Crystals that contain oxygen and their calculated minimum direct gaps

The minimum direct gaps given below for 13 crystals that contain oxygen come from calculations with HSE06@PBE in GPAW. The crystal structures had been relaxed beforehand with PBEsol. The mean atomic mass is not a result of the calculations but follows directly from the formula.

```
crystal,structure,mean atomic mass (u),minimum direct gap (eV)
Sn2Pb4Bi2O13,Imm2,80.6,2.55
BaSr2O3,P-3m1,60.1,4.30
SiO2,I4/mmm,20.0,7.10
MgCdGeSnO6,R3,42.4,3.23
InBO3,R-3c,34.7,5.19
SrAl4O7,C2/c,25.6,5.59
Si3SnO8,P3,27.6,5.36
LiAsO3,R-3c,26.0,4.25
NaLaAu4O8,I-4,77.0,3.27
CaCO3,Pnma,20.0,6.29
BaNaHfNbO6,F-43m,52.8,4.36
BaSrZr2O6,Cmmm,50.3,5.29
Ba2LaNbO6,Fm-3m,60.2,4.97
```

SiO2 stands out with the largest minimum direct gap, 7.10 eV, whereas the smallest value, 2.55 eV, is found for Sn2Pb4Bi2O13. The minimum direct gap and the mean atomic mass broadly move in opposite directions: a larger minimum direct gap usually comes with a lower mean atomic mass. BaSrZr2O6 and LiAsO3 go against this tendency: with a minimum direct gap of 5.29 eV, BaSrZr2O6 exceeds LiAsO3 (4.25 eV) in this respect, yet its mean atomic mass, 50.3 u, is higher than that of LiAsO3, 26.0 u. Although the minimum direct gap is almost identical for BaSr2O3 (4.30 eV) and LiAsO3 (4.25 eV), the mean atomic mass is 60.1 u for the former and 26.0 u for the latter. Averaged over the 3 crystals that contain tin, the minimum direct gap is 3.71 eV, whereas the remaining crystals average 5.06 eV.